# Table of volume per atom and density for crystals of space group P-43m

For 8 crystals of space group P-43m, the table gives the volume per atom and density as we calculate them with MACE-MPA-0+D3(BJ), using MACE. We add the mean atomic mass from the formula. It is not a result of the calculations.

| crystal | mean atomic mass (u) | volume per atom (Å³) | density (g/cm³) |
|---|---|---|---|
| Ga4SbAs3 | 78.18 | 24.2 | 5.37 |
| Cd4Te3S | 108.06 | 32.2 | 5.58 |
| VCu3Se4 | 69.68 | 20.7 | 5.59 |
| Sn3As4 | 93.69 | 27.8 | 5.60 |
| Zn3CdTe4 | 102.37 | 30.2 | 5.63 |
| Cu4SeO | 58.19 | 17.0 | 5.69 |
| MgCd3O4 | 53.19 | 15.3 | 5.78 |
| ZrHf3O8 | 62.89 | 11.0 | 9.50 |

The mean atomic mass tends to rise with the volume per atom: where the volume per atom is larger, the mean atomic mass is mostly higher too. Cu4SeO and ZrHf3O8 go against this tendency: Cu4SeO has the larger volume per atom (17.0 Å³ against 11.0 Å³), yet its mean atomic mass is lower, 58.19 u against 62.89 u. Among the crystals that contain oxygen, 3 in all, the mean volume per atom is 14.4 Å³. For the rest it is 27.0 Å³. The volume per atom ranges from 11.0 Å³ for ZrHf3O8 to 32.2 Å³ for Cd4Te3S.